For 15 crystals that contain antimony, the estimated Vickers hardness and transverse speed of sound were calculated with PET-OMat-S using UPET. The values are given below.

```
crystal             estimated Vickers hardness (GPa)  transverse speed of sound (km/s)
AlGaIn2Sb4 (Cm)                                 3.34                             2.084
Al6Sb3As2P (Cm)                                 4.83                             2.930
Ga2SbP (P-4m2)                                  5.48                             2.748
In5Sb4P (R3m)                                   2.77                             1.866
GaIn2Sb2P (Imm2)                                3.65                             2.161
B8SbAsP6 (Amm2)                                19.70                             5.838
Al6Sb3As2P (P3m1)                               4.87                             2.942
In3SbP2 (Pmm2)                                  3.90                             2.285
Al2In2SbAs3 (Fmm2)                              4.33                             2.477
Al3Ga2InSb6 (P3m1)                              3.71                             2.281
Al2B3Sb5 (R3m)                                  5.50                             2.679
InSb (wurtzite)                                 2.91                             1.892
Al3GaSb2As2 (Fmm2)                              4.93                             2.783
Al2Ga2InSb5 (Cm)                                3.77                             2.265
Ga4Sb2AsP (P-42m)                               5.17                             2.616
```

Transverse speed of sound and estimated Vickers hardness follow each other loosely: the crystals with a higher transverse speed of sound are mostly those with a higher estimated Vickers hardness. A counterexample is given by Al6Sb3As2P (P3m1) and Al2B3Sb5. Although Al6Sb3As2P (P3m1) has the higher transverse speed of sound (2.942 km/s against 2.679 km/s), a lower estimated Vickers hardness is obtained for it (4.87 GPa against 5.50 GPa). Likewise, for Al6Sb3As2P (Cm) and Ga4Sb2AsP the transverse speed of sound is higher for Al6Sb3As2P (Cm) (2.930 km/s against 2.616 km/s), while the estimated Vickers hardness of Al6Sb3As2P (Cm) is lower (4.83 GPa against 5.17 GPa). The mean transverse speed of sound is 2.164 km/s for the 8 crystals that contain indium and 3.219 km/s for all others in the table. In terms of transverse speed of sound, B8SbAsP6 comes out on top with 5.838 km/s, and In5Sb4P at the bottom with 1.866 km/s.